### Young's modulus and transverse speed of sound for a set of crystals of two elements

We calculate the Young's modulus and transverse speed of sound of 12 crystals of two elements. We use vdW-DF-cx and run the calculations in VASP 6.6.1. The table below shows the results.

| crystal | structure | Young's modulus (GPa) | transverse speed of sound (km/s) |
|---|---|---|---|
| GaSb | zinc blende | 73.23 | 2.3 |
| LaAl2 | cubic Laves | 116.62 | 3.1 |
| FeMo | CsCl type | 160.67 | 2.5 |
| NbC | rock salt | 505.61 | 5.1 |
| VC | rock salt | 546.38 | 6.2 |
| SnC7 | P-43m | 465.67 | 6.1 |
| NaIn3 | Cu3Au type | 35.84 | 1.5 |
| BaAl2 | cubic Laves | 79.70 | 2.8 |
| GaP | zinc blende | 129.43 | 3.6 |
| GaN | zinc blende | 265.05 | 4.2 |
| LaIn3 | Cu3Au type | 82.29 | 2.1 |
| GaAs | zinc blende | 103.84 | 2.8 |

The transverse speed of sound ranges from 1.5 km/s for NaIn3 to 6.2 km/s for VC. The table shows a trend. The transverse speed of sound is usually higher in crystals whose Young's modulus is higher.

LaAl2 has a Young's modulus of 116.62 GPa and a transverse speed of sound of 3.1 km/s. FeMo has a higher Young's modulus, 160.67 GPa. Its transverse speed of sound, 2.5 km/s, is nonetheless lower. This pair goes against the trend. Go down the group in the series GaN 4.2 km/s, GaP 3.6 km/s, GaAs 2.8 km/s, GaSb 2.3 km/s. The transverse speed of sound goes down step by step.